The table below lists Debye temperature, bulk modulus and effective electron mass for 9 crystals of space group P-43m, calculated with PBE in VASP 6.6.1. It should be kept in mind that calculations like these do not show which of the crystals can be made. Some have so far been described only on paper.

| crystal | elastic Debye temperature (K) | bulk modulus (GPa) | electron mass (mₑ) |
|---|---|---|---|
| Ti4Co4Sb3As | 426.44 | 145 | 2.3 |
| Cu4SO | 124.04 | 85 | 0.6 |
| Ag4SO | 54.81 | 56 | 0.4 |
| SrLi3InTe4 | 147.57 | 27 | 0.3 |
| Ti4Ni3PtSi4 | 495.36 | 158 | 0.9 |
| Na3Li4AgS4 | 287.59 | 37 | 0.3 |
| NaLi4Ag3S4 | 267.40 | 47 | 0.2 |
| GeC7 | 1403.67 | 318 | 0.4 |
| Ti4Co4SbAs3 | 463.36 | 155 | 3.0 |

Of all entries, Ti4Co4SbAs3 shows the largest effective electron mass (3.0 mₑ) and NaLi4Ag3S4 the smallest (0.2 mₑ). In most pairs of crystals, the one with the larger effective electron mass also has the higher bulk modulus. The tendency does not hold for Ti4Co4Sb3As and GeC7. Although Ti4Co4Sb3As has the larger effective electron mass, 2.3 mₑ compared with 0.4 mₑ, its bulk modulus of 145 GPa is lower than the 318 GPa of GeC7. For the 3 entries that contain titanium, the mean effective electron mass is 2.1 mₑ. The remaining entries give 0.4 mₑ.